The 9 point defects in crystals that contain titanium in the table come with their maximum shift of a host atom, gap between filled and empty levels and defect formation energy. These are PBEsol results from VASP.

```
crystal     crystal structure                                      defect  max. shift of a host atom (Å)  gap between filled and empty levels (eV)  defect formation energy (eV)
TiS2                    Fd-3m            S interstitial, cell of 25 atoms                          1.090                                     0.081                           1.1
Ti4PbP6O24                R-3  Ti vacancy (site 2 of 2), cell of 34 atoms                          0.548                                     0.000                          17.1
SrCaTi2O6               I-42m           Li interstitial, cell of 41 atoms                          0.541                                     0.000                           0.8
ZrTiS4                 P2_1/m            S interstitial, cell of 25 atoms                          0.374                                     0.428                           1.5
ZrTiSn2S8                C2/m           Sn interstitial, cell of 25 atoms                          0.302                                     0.000                          -0.8
ZrTiO4                 P2_1/m   O vacancy (site 3 of 4), cell of 23 atoms                          0.215                                     0.658                           5.4
TiGeO4                 I4_1/a         Ti-on-Ge antisite, cell of 24 atoms                          0.120                                     2.632                          -4.1
TiNiSn           half-Heusler                Ti vacancy, cell of 23 atoms                          0.053                                     0.000                           3.9
Mg2TiGeO6                  R3         Ge-on-Ti antisite, cell of 40 atoms                          0.051                                     3.376                           3.8
```

In these crystals, defect formation energy and gap between filled and empty levels do not appear to be related in any clear way. The defect formation energy ranges from -4.1 eV for the Ti-on-Ge antisite in TiGeO4 to 17.1 eV for the Ti vacancy in Ti4PbP6O24.